Using SIESTA 5.4.2 with revPBE, work function and density of states near the Fermi level were computed for 11 films that contain nitrogen, and these values make up the table below. All geometries come from an earlier relaxation with PBE.

| crystal | crystal structure | film | work function (eV) | DOS within 0.2 eV of the Fermi level (states/eV per atom) |
|---|---|---|---|---|
| ZrTi7N4(010) | Amm2 | 3.5 Å | 3.0 | 0.84 |
| NbN(11-20) | WC type | 5.9 Å | 3.5 | 0.64 |
| ZrMoN2(11-20) | P-6m2 | 7.3 Å | 2.3 | 0.43 |
| Nb2V2CN3(010) | Cm | 4.6 Å | 3.5 | 0.61 |
| ZrTiN2(100) | Pmmn | 6.2 Å | 2.6 | 0.46 |
| ZrHfN2(010) | C2/m | 6.5 Å | 2.6 | 0.45 |
| HfTi2CN2(110) | I4/mmm | 8.9 Å | 2.7 | 0.31 |
| WN(11-20) | WC type | 4.3 Å | 4.0 | 0.68 |
| Re2N(10-10) | P6_3/mmc | 5.0 Å | 4.6 | 0.54 |
| HfN(001) | rock salt | 9.1 Å | 1.6 | 0.39 |
| VMnN2(11-20) | R-3m | 7.2 Å | 3.8 | 0.64 |

If the rows are compared pairwise, the one with the larger work function usually also has the higher density of states near the Fermi level. Compare Re2N(10-10) with ZrTi7N4(010). With 4.6 eV against 3.0 eV, Re2N(10-10) has the larger work function, and still its density of states near the Fermi level is lower: 0.54 states/eV per atom against 0.84 states/eV per atom. The work function ranges from 1.6 eV for HfN(001) up to 4.6 eV for Re2N(10-10).